Results for crystals of space group R3m that contain palladium: lattice parameter c and band gap

Calculated with PBE in Quantum ESPRESSO, the lattice parameter c and band gap of 9 crystals of space group R3m that contain palladium are collected in the table below. Mean atomic masses in the table follow from the formulas and are not results of the calculations.

```
crystal       c (Å)  band gap (eV)  mean atomic mass (u)
Li2Pd       20.1407           0.00                  40.1
CoPdSeO     19.9879           0.00                  65.1
Ni2PdPt     25.6598           0.00                 104.7
CoPdSO      19.3034           0.00                  53.4
CoNi2Pd     25.0042           0.00                  70.7
ScTaPd2Pb2  22.2578           0.41                 142.2
ScTaPd2Sn2  21.9322           0.46                 112.7
ScTaPd2Ge2  21.1321           0.60                  97.3
ScTaPd2Si2  20.8853           0.65                  82.5
```

Lattice parameter c and mean atomic mass tend to rise together here: a higher mean atomic mass mostly comes with a larger lattice parameter c. Not every pair follows this. For ScTaPd2Pb2, the mean atomic mass is higher than for Ni2PdPt (142.2 u against 104.7 u), but the lattice parameter c is smaller (22.2578 Å against 25.6598 Å).

A further exception is ScTaPd2Sn2: its mean atomic mass of 112.7 u is higher than the 70.7 u of CoNi2Pd, yet its lattice parameter c, 21.9322 Å, is smaller than that of CoNi2Pd (25.0042 Å). Down the group, with all else equal, the lattice parameter c rises step by step: ScTaPd2Si2 20.8853 Å, ScTaPd2Ge2 21.1321 Å, ScTaPd2Sn2 21.9322 Å, ScTaPd2Pb2 22.2578 Å. The largest lattice parameter c in the table belongs to Ni2PdPt (25.6598 Å), the smallest to CoPdSO (19.3034 Å).